## Table of formation energy, mean nearest-neighbour distance, density and band gap: crystals that contain cadmium

Here you will find 13 crystals that contain cadmium together with their formation energy, mean nearest-neighbour distance, density and band gap. Every value comes from a PBE calculation run in VASP.

```
crystal,structure,formation energy (eV/atom),mean nearest-neighbour distance (Å),density (g/cm³),band gap (eV)
Mg6Zn3CdO10,Pm,-2.1015,2.134,5.005,2.293
Cd3Br3ClF2,Fmm2,-1.2684,2.427,3.905,1.879
MgCdTe2,Pmn2_1,-0.6629,2.830,4.595,1.351
Mg3ZnCd2O6,C2/m,-1.8613,2.140,5.718,1.348
Zn3CdTe2S2,P-4m2,-0.5514,2.526,5.021,0.778
Zn2CdSnO4,P1,-1.1699,2.056,5.953,0.450
CdSnPbS3,Pm,-0.4619,2.694,5.825,0.216
HfCd,P4/nmm,-0.0828,3.067,11.072,0.000
CdCuSn2O6,R3,-1.2280,2.098,6.694,0.000
Zn2CdNiO4,Amm2,-1.0212,1.997,5.477,0.000
Cd2Sn2TeS3,Pmmm,-0.3637,2.851,5.738,0.000
CdAg2,P6_3/mmc,0.0325,2.880,9.040,0.000
Cs2CdHgH6,Fm-3m,0.0907,2.342,5.960,0.000
```

Looking at band gap and formation energy side by side, most crystals with a larger band gap show a lower formation energy. The trend does not hold for Zn3CdTe2S2 and CdCuSn2O6. Zn3CdTe2S2 has a larger band gap than CdCuSn2O6 (0.778 eV and 0.000 eV). Its formation energy of −0.5514 eV/atom is still higher than the −1.2280 eV/atom of CdCuSn2O6. CdSnPbS3 and Zn2CdNiO4 also go against the tendency: CdSnPbS3 has the larger band gap of the two (0.216 eV against 0.000 eV), yet its formation energy is higher (−0.4619 eV/atom against −1.0212 eV/atom). Of all entries, Mg6Zn3CdO10 has the lowest formation energy and Cs2CdHgH6 the highest, at −2.1015 eV/atom and 0.0907 eV/atom respectively. Similar band gap does not guarantee similar formation energy: MgCdTe2 has 1.351 eV and −0.6629 eV/atom, while Mg3ZnCd2O6 has 1.348 eV and −1.8613 eV/atom. The mean formation energy is −1.4764 eV/atom for the 5 crystals that contain oxygen and −0.4085 eV/atom for all the others.

With PBE, calculated band gaps usually come out smaller than those from measurements. PBE usually gives volumes slightly larger than measured, so the densities here are likely slightly too low. These calculations cover properties, not whether a crystal can be made, and some of the crystals listed are purely hypothetical.